Bulk modulus, shear modulus, density and mean nearest-neighbour distance of crystals of space group C2/m

The table gives the bulk modulus, shear modulus, density and mean nearest-neighbour distance calculated for 9 crystals of space group C2/m. The calculations were performed with MACE at the MACE-MPA-0+D3(BJ) level.

```json
[
  {"crystal": "LiBiCl4", "bulk modulus (GPa)": 12.27, "shear modulus (GPa)": 7.65, "density (g/cm³)": 3.881, "mean nearest-neighbour distance (Å)": 2.62},
  {"crystal": "ZrHf2S6", "bulk modulus (GPa)": 46.95, "shear modulus (GPa)": 25.26, "density (g/cm³)": 5.444, "mean nearest-neighbour distance (Å)": 2.54},
  {"crystal": "As2S3", "bulk modulus (GPa)": 25.11, "shear modulus (GPa)": 12.67, "density (g/cm³)": 3.751, "mean nearest-neighbour distance (Å)": 2.39},
  {"crystal": "BiSbTe2S", "bulk modulus (GPa)": 32.71, "shear modulus (GPa)": 18.37, "density (g/cm³)": 6.809, "mean nearest-neighbour distance (Å)": 2.96},
  {"crystal": "CaMg2I6", "bulk modulus (GPa)": 16.12, "shear modulus (GPa)": 8.98, "density (g/cm³)": 4.381, "mean nearest-neighbour distance (Å)": 2.94},
  {"crystal": "Hf2PtS6", "bulk modulus (GPa)": 42.85, "shear modulus (GPa)": 20.59, "density (g/cm³)": 6.740, "mean nearest-neighbour distance (Å)": 2.47},
  {"crystal": "As2Te3", "bulk modulus (GPa)": 26.17, "shear modulus (GPa)": 15.56, "density (g/cm³)": 6.265, "mean nearest-neighbour distance (Å)": 2.76},
  {"crystal": "As2Se3", "bulk modulus (GPa)": 22.64, "shear modulus (GPa)": 14.70, "density (g/cm³)": 5.291, "mean nearest-neighbour distance (Å)": 2.54},
  {"crystal": "YGaO3", "bulk modulus (GPa)": 129.07, "shear modulus (GPa)": 52.11, "density (g/cm³)": 5.025, "mean nearest-neighbour distance (Å)": 1.93}
]
```

A tendency for the bulk modulus to be higher in crystals whose shear modulus is higher can be seen in the table. A deviation is observed for As2Se3 compared with As2S3. Its shear modulus is higher (14.70 GPa against 12.67 GPa), but its bulk modulus (22.64 GPa) is lower than that of As2S3 (25.11 GPa).

The highest bulk modulus in the table is found for YGaO3 (129.07 GPa), and the lowest for LiBiCl4 (12.27 GPa). Down the group, the bulk modulus varies without a consistent direction: As2S3 25.11 GPa, As2Se3 22.64 GPa, As2Te3 26.17 GPa.